Films that contain oxygen: maximum atomic spin moment, ionisation energy and electron affinity

The table below lists maximum atomic spin moment, ionisation energy and electron affinity for 8 films that contain oxygen, all calculated with r2SCAN in the unnamed plane-wave code. The geometries used here come from an earlier relaxation with PBE.

```
crystal             crystal structure                     film  max. spin moment of an atom (μB)  ionisation energy (eV)  electron affinity (eV)
Cu2P2O7(110)                     C2/m                    5.2 Å                             0.656                    7.40                    6.43
Li2VO3(010)                        Cc                    8.5 Å                             1.407                    4.88                    4.43
MgZn3CdCuO6(10-10)                  –  10 Å, Cu at the surface                             0.597                    6.18                    5.21
MgCoO2(100)                    Pmn2_1                    9.8 Å                             2.438                    4.17                    3.22
Ni2O3(0001)                      R-3c                    6.6 Å                             1.225                    5.59                    5.53
VO2(100)                         C2/m                    5.7 Å                             0.778                    5.59                    5.19
NaFeO2(11-20)                    R-3m                    4.6 Å                             3.393                    3.61                    3.52
TiVO4(100)                     Pmn2_1                    4.4 Å                             0.733                    5.73                    5.43
```

A higher ionisation energy goes, on the whole, with a smaller maximum atomic spin moment. Against the trend, Cu2P2O7(110) combines a higher ionisation energy than MgZn3CdCuO6(10-10) (7.40 eV versus 6.18 eV) with a larger maximum atomic spin moment (0.656 μB versus 0.597 μB). Of the crystals listed, NaFeO2(11-20) has the largest maximum atomic spin moment, 3.393 μB, and MgZn3CdCuO6(10-10) the smallest, 0.597 μB.